## Maximum atomic spin moment and substitution energy across phosphorus-doped crystals that contain oxygen

Each row is one of 11 phosphorus-doped crystals that contain oxygen, with its calculated maximum atomic spin moment and substitution energy. The method was PBEsol, and the program was GPAW 26.7.0.

```
crystal    crystal structure                                                            defect  max. spin moment of an atom (μB)  substitution energy (eV)
TiO2                P4_2/mnm                                         P-doped, cell of 24 atoms                              0.27                       6.9
ZnO                 P4_2/mnm                                         P-doped, cell of 32 atoms                              0.19                       4.7
Na3SbO3                I-43m                                         P-doped, cell of 28 atoms                              0.17                       5.1
K2NiO2                I4/mmm  P-doped, −1% biaxial strain in the (001) plane, cell of 25 atoms                              1.26                       4.3
YNbSi2O8                 I-4                                         P-doped, cell of 24 atoms                              0.54                       6.6
SnO2                  rutile  P-doped, +2% biaxial strain in the (001) plane, cell of 24 atoms                              0.28                       6.1
SnSiO4                  P2_1                                         P-doped, cell of 24 atoms                              0.32                       4.8
MgZnO2                  C2/m                                         P-doped, cell of 32 atoms                              0.17                       6.9
GeO2                P4_2/mnm                                         P-doped, cell of 24 atoms                              0.33                       6.9
Na14Mn2O9                P-3                                         P-doped, cell of 25 atoms                              3.74                       3.9
RbTlO                 P4/nmm                                         P-doped, cell of 24 atoms                              0.16                       3.3
```

Across these rows, substitution energy and maximum atomic spin moment vary without a clear pattern.